Results for films with (11-20) faces: surface energy and minimum direct gap

The table below lists the surface energy and minimum direct gap of 11 films with (11-20) faces. All values were calculated with PBEsol in Quantum ESPRESSO.

```
crystal            crystal structure    film  surface energy (J/m²)  minimum direct gap (eV)
KNaI2(11-20)                    R-3m   4.7 Å                    0.2                     3.68
GeS(11-20)                       R3m   3.8 Å                    0.2                     1.56
K4TeSe(11-20)                   R-3m  11.1 Å                    0.2                     1.88
Cd5Te4Se(11-20)                  R3m   6.8 Å                    0.3                     1.44
AlGaInSb3(11-20)                P3m1   4.4 Å                    0.4                     1.27
Ga4InSbAs4(11-20)                R3m   4.1 Å                    0.5                     1.59
MgZn2S3(11-20)                   R3m   5.8 Å                    0.5                     2.88
LaYS3(11-20)                    P3m1   4.5 Å                    0.6                     2.26
MgBeO2(11-20)                   P3m1   4.5 Å                    0.9                     3.36
Al4InP5(11-20)                   R3m   5.9 Å                    1.0                     0.46
ScAlN2(11-20)                   P3m1   5.0 Å                    1.7                     1.82
```

Sorting by minimum direct gap does not put the surface energy values into any recognisable order. Averaged over the 3 crystals that contain aluminium, the surface energy is 1.0 J/m², and over the remaining ones it is 0.4 J/m².